Calculated with RPBE in GPAW 26.7.0: minimum direct gaps of 10 crystals of space group P3m1 that contain oxygen. All crystals were relaxed with PBEsol first. Mean atomic masses come from the formulas, not from the calculations.

```
crystal    minimum direct gap (eV)  mean atomic mass (u)
SiGeSn4O8                    1.409                  50.3
MgCd2O3                      0.410                  49.5
ZrHfGeO6                     2.413                  48.7
ZrHfTiO6                     2.125                  46.0
Mg2ZnCdO4                    1.117                  36.3
HfSi2GeO8                    4.149                  36.3
Si2GeSnO8                    3.136                  31.3
MgZnO2                       1.907                  30.4
Mg4SiGeO8                    4.182                  23.3
TiSi3O8                      4.439                  21.7
```

TiSi3O8 has the largest minimum direct gap in the table, 4.439 eV. MgCd2O3 has the smallest, 0.410 eV. Mostly, the mean atomic mass is lower in crystals whose minimum direct gap is larger.

ZrHfGeO6 and Mg2ZnCdO4 go against this. ZrHfGeO6 has the larger minimum direct gap (2.413 eV against 1.117 eV), yet its mean atomic mass is higher: 48.7 u against 36.3 u. Mean minimum direct gap: 3.463 eV for the 5 crystals that contain silicon, 1.594 eV for the others. The minimum direct gap of HfSi2GeO8 (4.149 eV) hardly differs from that of Mg4SiGeO8 (4.182 eV). Their mean atomic mass, at 36.3 u and 23.3 u, differs a good deal.